**Calculated Debye temperature, density, elastic constant C44 and elastic constant C11 of crystals of space group P4/mmm that contain oxygen**

We calculated the Debye temperature, density, elastic constant C44 and elastic constant C11 of 8 crystals of space group P4/mmm that contain oxygen with PBE as implemented in CP2K 2026.2, and the values are collected in the table.

```
crystal    elastic Debye temperature (K)  density (g/cm³)  C44 (GPa)  C11 (GPa)
CaZrSeO2                             455              4.3       29.1        296
CaCuO2                               527              4.6       32.4        283
Rb2Zr2O5                             381              4.6       34.3        163
SrZrSeO2                             426              5.0       32.6        263
BaZrSeO2                             396              5.6       35.9        223
KNaTa2O6                             591              6.9       88.7        426
ZrSnPb2O6                            419              8.2       72.6        250
ZrHfPb2O6                            418              8.9       72.3        268
```

Crystals with a higher elastic constant C11 generally had a higher Debye temperature, although the trend was not strict. An exception was CaZrSeO2, whose elastic constant C11 of 296 GPa exceeded the 283 GPa of CaCuO2, while its Debye temperature of 455 K was lower than the 527 K of CaCuO2. The elastic constant C11 fell steadily down the group, as shown by the series CaZrSeO2 296 GPa, SrZrSeO2 263 GPa, BaZrSeO2 223 GPa. The highest elastic constant C11 in the set belonged to KNaTa2O6, at 426 GPa, while Rb2Zr2O5 had the lowest elastic constant C11, at 163 GPa.